Crystals that contain silicon: formation energy and volume per atom

Logged here are 10 crystals that contain silicon with their formation energy and volume per atom, computed at the PBE level using VASP 6.6.1. Mean atomic masses are worked out from the formulae alone and are not part of the computed results.

```
crystal,structure,formation energy (eV/atom),volume per atom (Å³),mean atomic mass (u)
Ni3IrSi2Ge2,Pm,-0.437,13.6,71
Co2PtSi6,Immm,-0.466,13.9,53
Dy4Ni9Si3Ge2,R-3m,-0.634,14.8,78
Ni2Pt2RuSi4,P3m1,-0.266,14.9,80
Dy2Ni3Si5,Ibam,-0.796,15.0,64
Ba5Co17Si8,Amm2,-0.176,15.8,64
HfTa6NbSi8,Amm2,-0.294,16.3,99
HfSi2Ge3,Cm,0.139,21.0,75
SiGe,Pmma,0.018,21.9,50
Zr2SiGeO8,R3m,-2.739,24.9,34
```

As far as this table goes, knowing the formation energy of a crystal tells one little about its mean atomic mass. The formation energy is highest for HfSi2Ge3 (0.139 eV/atom) and lowest for Zr2SiGeO8 (-2.739 eV/atom).